Crystals that contain sodium: density of states near the Fermi level, density and band gap

We calculate the density of states near the Fermi level, density and band gap of 14 crystals that contain sodium with WC, running SIESTA, and collect the results in this table.

```
crystal	DOS within 0.2 eV of the Fermi level (states/eV per atom)	density (g/cm³)	band gap (eV)
Na4MgCu (I422)	0.415	1.81	0.0
NaInO (P4/mmm)	0.213	5.06	0.0
KNaWCl6 (F-43m)	0.994	3.48	0.0
NaS (CsCl type)	0.882	2.38	0.0
NaFeAs (P4/nmm)	0.535	4.95	0.0
NaScRu2O6 (I-42m)	0.681	5.55	0.0
Na4MgAu (I422)	0.389	3.13	0.0
BaNaSi4 (P2/m)	0.350	3.20	0.0
NaCd (Pmmn)	0.379	4.71	0.0
Na4MgCd (I422)	0.454	2.06	0.0
NaLaSn2S6 (P4/mmm)	0.197	3.92	0.0
BaNa6As (R-3m)	0.452	2.17	0.0
NaZnSb (P4/nmm)	0.077	4.90	0.0
NaTi2O4 (Imm2)	0.173	3.62	0.0
```

The density of states near the Fermi level varies without any clear dependence on the density. Na4MgCu shows the lowest density (1.81 g/cm³), while NaScRu2O6 shows the highest (5.55 g/cm³).